### Table of mean nearest-neighbour distance, density and formation energy for crystals that contain arsenic

The table below lists the calculated mean nearest-neighbour distance, density and formation energy of 15 crystals that contain arsenic, obtained with PET-OMAD-S in UPET. The mean atomic mass is not a calculated result: it follows directly from the formula.

\begin{tabular}{lrrrr}
\hline
crystal & mean nearest-neighbour distance (Å) & density (g/cm³) & formation energy (eV/atom) & mean atomic mass (u) \\
\hline
Al2Ga2As3N (P-4m2) & 2.27 & 4.774 & -0.40 & 54 \\
GaAuAsP (R3m) & 2.39 & 7.182 & -0.04 & 93 \\
Ga4As3P (I-42m) & 2.40 & 5.042 & -0.33 & 67 \\
Ga3As2P (Pmn2\_1) & 2.40 & 4.952 & -0.34 & 65 \\
Al6SbAs4P (R3) & 2.44 & 3.640 & -0.38 & 51 \\
MgGeAs2 (P3m1) & 2.45 & 4.064 & -0.12 & 62 \\
Al3Ga2In3As8 (Pm) & 2.49 & 4.885 & -0.30 & 73 \\
Al8Bi2SbAs5 (I-42m) & 2.52 & 4.573 & -0.22 & 71 \\
Al2InSbAs2 (P3m1) & 2.54 & 4.619 & -0.22 & 73 \\
Ta5As6 (P6\_3/mcm) & 2.59 & 11.393 & -0.25 & 123 \\
ScTaCdAs (Pmmn) & 2.60 & 8.593 & -0.22 & 103 \\
BaSrPd4As4 (C2/m) & 2.68 & 7.856 & -0.77 & 95 \\
Al2SbAs (P-6m2) & 2.69 & 5.082 & -0.10 & 63 \\
Ca5As3H (P6\_3/mcm) & 2.81 & 3.559 & -1.14 & 47 \\
Pb5As3H (P6\_3/mcm) & 2.91 & 9.790 & 0.12 & 140 \\
\hline
\end{tabular}

Of all entries, Ta5As6 shows the highest density (11.393 g/cm³), while Ca5As3H shows the lowest (3.559 g/cm³). Mean atomic mass and density tend to move together here, a higher mean atomic mass mostly coming with a higher density. Against the tendency, Al2InSbAs2 combines a higher mean atomic mass than Al2SbAs (73 u against 63 u) with a density that is lower (4.619 g/cm³ against 5.082 g/cm³). Since density is mean atomic mass over volume per atom, the volume term decides here. The atoms of Al2InSbAs2 occupy 26.386 Å³ each, those of Al2SbAs only 20.473 Å³, so Al2InSbAs2 is the less dense of the two despite its heavier atoms. Splitting the table helps. For the 6 crystals that contain aluminium, the mean density is 4.596 g/cm³, and for the remaining ones it is 6.937 g/cm³.